For this exercise I calculated the elastic constant C11 and Debye temperature of 9 crystals of space group Pm-3m with PBE, running VASP 6.6.1, and collected the results in the table below.

| crystal | C11 (GPa) | elastic Debye temperature (K) |
|---|---|---|
| Mn4P | 183.13 | 333 |
| Sc3TlC | 212.83 | 448 |
| GaIn3N4 | 255.23 | 502 |
| TiO | 281.68 | 487 |
| Sc3AlN4 | 380.71 | 914 |
| LiCo3C | 392.62 | 584 |
| YB6 | 460.17 | 735 |
| LaB6 | 472.39 | 794 |
| Ta4C3N | 748.45 | 558 |

No crystal in the table has a Debye temperature above that of Sc3AlN4 (914 K) or below that of Mn4P (333 K). On the whole, elastic constant C11 rises with Debye temperature in this table, though not in every case. Not every pair fits. The elastic constant C11 of Sc3AlN4 is lower than that of Ta4C3N (380.71 GPa against 748.45 GPa), although the Debye temperature of Sc3AlN4 is higher (914 K against 558 K).